For 14 films that contain gold, the table lists the surface energy and net spin moment per atom as computed with PBEsol. I ran all calculations in VASP.

```
crystal,crystal structure,film,surface energy (J/m²),net moment per atom (μB)
Mn2CoAu(110),P4/mmm,8.4 Å,1.85,2.3
Fe2CoAu(110),Pmmm,4.3 Å,1.82,1.9
Mn2NiAuSb2(11-20),R3m,8.6 Å,1.07,1.5
Co3Au(111),Cu3Au type,8.4 Å,1.81,1.3
Mn2Au5(100),C2/m,13.5 Å,1.48,1.2
BaMnAu2(110),P4/mmm,4.9 Å,0.49,1.2
MnAu4(110),I4/m,13.7 Å,1.42,0.8
MnZn2Au(110),P4/mmm,5.9 Å,1.43,0.8
NdAu2Si2(100),I4/mmm,4.3 Å,1.25,0.7
VAu4(110),I4/m,4.5 Å,1.34,0.4
TiAu(110),Pmma,7.3 Å,1.81,0.4
TiAg2Au(110),P4/mmm,4.8 Å,1.14,0.4
NiAu(001),C2/m,4.3 Å,1.57,0.3
TiCu2Au(110),P4/mmm,4.5 Å,1.47,0.1
```

Of all entries, Mn2CoAu(110) has the largest net spin moment per atom (2.3 μB) and TiCu2Au(110) the smallest (0.1 μB). No consistent trend links the net spin moment per atom to the surface energy among these crystals.